Mean nearest-neighbour distance and elastic constant C44: results for crystals of space group I-4 that contain oxygen

This table holds mean nearest-neighbour distance and elastic constant C44 for 7 crystals of space group I-4 that contain oxygen. The calculations used MACE-MPA-0 as implemented in MACE.

| crystal | mean nearest-neighbour distance (Å) | C44 (GPa) |
|---|---|---|
| ZrHfTiSiO8 | 1.831 | 22 |
| LaScTa2O8 | 1.971 | 9 |
| LiCdPO4 | 1.718 | 28 |
| HfSi2SnO8 | 1.744 | 58 |
| ZnCu2SnO4 | 2.030 | 23 |
| SiGeSn2O8 | 1.796 | 27 |
| Cu4SiGeO8 | 1.782 | 35 |

The largest mean nearest-neighbour distance is found for ZnCu2SnO4 (2.030 Å), the smallest mean nearest-neighbour distance for LiCdPO4 (1.718 Å). The elastic constant C44 and the mean nearest-neighbour distance mostly run against each other: a higher elastic constant C44 usually means a smaller mean nearest-neighbour distance. HfSi2SnO8 and LiCdPO4 break the trend. With 58 GPa, the elastic constant C44 of HfSi2SnO8 is higher than the 28 GPa of LiCdPO4. The mean nearest-neighbour distance of HfSi2SnO8 is larger, though: 1.744 Å against 1.718 Å.